**Lattice parameter a and electronic permittivity of crystals of space group P31m that contain nitrogen**

For 12 crystals of space group P31m that contain nitrogen, we calculated the lattice parameter a and electronic permittivity with r2SCAN, using the unnamed plane-wave code, and collect the results here. Some of these crystals exist only on paper, and calculations like these cannot tell which ones can be made.

| crystal | a (Å) | electronic relative permittivity |
|---|---|---|
| Al2Ga3InN6 | 5.570 | 5.24 |
| Al5GaN6 | 5.401 | 4.38 |
| Sc3AlIn2N6 | 6.031 | 6.03 |
| Al3Ga2InN6 | 5.545 | 5.00 |
| AlGa5N6 | 5.489 | 5.18 |
| AlIn2B3N6 | 5.193 | 5.89 |
| AlGa3In2N6 | 5.699 | 5.82 |
| Al5InN6 | 5.500 | 4.62 |
| ScAl2In3N6 | 5.869 | 5.81 |
| Zr2TiZn3N6 | 5.569 | 8.60 |
| ZrTi2Zn3N6 | 5.443 | 9.65 |
| Al3GaIn2N6 | 5.642 | 5.26 |

In this set, the lattice parameter a is largest for Sc3AlIn2N6 (6.031 Å) and smallest for AlIn2B3N6 (5.193 Å). For these crystals, knowing the electronic permittivity says little about the lattice parameter a.